### Point defects in crystals that contain cadmium: outward shift of the neighbours and defect formation energy

This covers 10 point defects in crystals that contain cadmium. The outward shift of the neighbours and defect formation energy in the table were all obtained from WC calculations in SIESTA.

| crystal | crystal structure | defect | mean outward shift of neighbours (Å) | defect formation energy (eV) |
|---|---|---|---|---|
| Mg3Zn2CdO6 | P3m1 | Cd-on-Zn antisite (site 1 of 2), cell of 36 atoms | 0.18 | 1.06 |
| CdHgS2 | P3m1 | Hg vacancy (site 2 of 3), cell of 35 atoms | -0.20 | 2.89 |
| CdCl2 | – | Cd vacancy, sheet, cell of 35 atoms | 0.06 | 5.84 |
| MgCd2S3 | P3m1 | S vacancy (next to 4 Cd), cell of 23 atoms | -0.40 | 3.20 |
| Cd6Te3Se2S | P3m1 | Se-on-Te antisite (site 3 of 3), cell of 36 atoms | -0.14 | -0.56 |
| MgCdTe2 | P3m1 | Cd-on-Mg antisite, cell of 36 atoms | 0.02 | 1.05 |
| CdF2 | fluorite | Cd vacancy, cell of 23 atoms | 0.18 | 8.52 |
| CdCu2SnTe4 | I-42m | Cu vacancy, cell of 31 atoms | -0.19 | 0.00 |
| CdTe | zinc blende | Cd vacancy, cell of 31 atoms | -0.37 | 2.34 |
| Mg2ZnCdTe4 | Cm | Te vacancy (next to 1 Cd, 2 Mg and 1 Zn), cell of 31 atoms | -0.22 | 3.05 |

Comparing the outward shift of the neighbours with the defect formation energy across the table, there is no clear pattern. Note on the defects: they are neutral, and the reference for added or removed atoms is the pure elements.